For 10 sheets that contain sulfur, the table gives the mean nearest-neighbour distance, electron affinity, band gap and ionisation energy as calculated with PBE+D3(BJ). The calculations were run in VASP 6.6.1.

| crystal | form | mean nearest-neighbour distance (Å) | electron affinity (eV) | band gap (eV) | ionisation energy (eV) |
|---|---|---|---|---|---|
| TiSnS4 | single layer | 2.4724 | 6.3 | 0.000 | 6.3 |
| PtS2 | parallel, S over a deeper S | 2.3880 | 4.7 | 0.801 | 5.5 |
| NbWS4 | single layer | 2.4222 | 5.8 | 0.000 | 5.8 |
| Hf4Se5S3 | 2 layers | 2.5840 | 5.1 | 0.542 | 5.6 |
| GaS | parallel, S over Ga | 2.3417 | 3.8 | 2.099 | 5.9 |
| HfS2 | parallel, S over S | 2.5386 | 5.2 | 1.105 | 6.3 |
| InS | parallel, S over a hollow | 2.5340 | 4.7 | 1.393 | 6.1 |
| Sb6Te8S | single layer | 2.9806 | 4.3 | 0.636 | 4.9 |
| P2S3 | single layer | 2.1359 | 3.4 | 2.223 | 5.6 |
| WS2 | turned 180°, S over W | 2.4090 | 3.9 | 1.367 | 5.3 |

As a rule, a larger band gap goes with a smaller electron affinity in this table, with some exceptions. Compare HfS2 and Sb6Te8S: the band gap is larger for HfS2 (1.105 eV, against 0.636 eV), but the electron affinity is larger (5.2 eV, against 4.3 eV).